### Crystals that contain lead: calculated mean nearest-neighbour distance and density

We calculated the mean nearest-neighbour distance and density of 9 crystals that contain lead with PET-OMAD-S, using UPET, and the results are collected in the table.

```
crystal            mean nearest-neighbour distance (Å)  density (g/cm³)
CsPbBr3 (I4/mcm)                                 3.104              4.9
HfPb2 (Cmcm)                                     3.089             13.4
Pb2TeS (C2/m)                                    2.985              8.1
PbS (NiAs type)                                  2.970              7.6
Pb5TeSe2S2 (I4mm)                                2.932              8.1
WPb3S6 (Fm-3m)                                   2.615              6.6
Si2SnPbS6 (R3)                                   2.211              3.6
Pb3O4 (P4_2/mbc)                                 2.198              8.7
SiPb2N4 (Pm)                                     1.956              8.2
```

Knowing the density of a crystal in this table tells us little about its mean nearest-neighbour distance.